## Computed band gaps across crystals that contain gallium

For 8 crystals that contain gallium, the band gaps were calculated with SCAN, using VASP 6.6.1, and the results are collected in the table. Before these calculations, the crystal structures had been relaxed with PBEsol. The mean atomic mass is given for reference and is obtained from the formula alone.

<table>
<tr><th>crystal</th><th>structure</th><th>band gap (eV)</th><th>mean atomic mass (u)</th></tr>
<tr><td>Al3GaIn3P7</td><td>R3m</td><td>1.29</td><td>50.85</td></tr>
<tr><td>ScAl2GaO6</td><td>R3</td><td>5.32</td><td>26.46</td></tr>
<tr><td>Al2GaInP4</td><td>P3m1</td><td>1.45</td><td>45.30</td></tr>
<tr><td>Al4GaN5</td><td>R3m</td><td>3.47</td><td>24.77</td></tr>
<tr><td>Al3GaAsP3</td><td>R3m</td><td>1.71</td><td>39.81</td></tr>
<tr><td>GaInSbAs</td><td>Pmm2</td><td>0.00</td><td>95.31</td></tr>
<tr><td>Sr2NbGaO6</td><td>P4/mmm</td><td>1.09</td><td>43.39</td></tr>
<tr><td>Ga3InN4</td><td>P4/mmm</td><td>0.00</td><td>47.50</td></tr>
</table>

A mean band gap of 2.65 eV is found for the 5 crystals that contain aluminium, compared with 0.36 eV for all others. The band gap and the mean atomic mass move mostly in opposite directions: a larger band gap usually goes with a lower mean atomic mass. The tendency does not hold for Al3GaIn3P7 compared with Sr2NbGaO6. With 1.29 eV its band gap is larger than the 1.09 eV of Sr2NbGaO6, while its mean atomic mass of 50.85 u is higher than 43.39 u.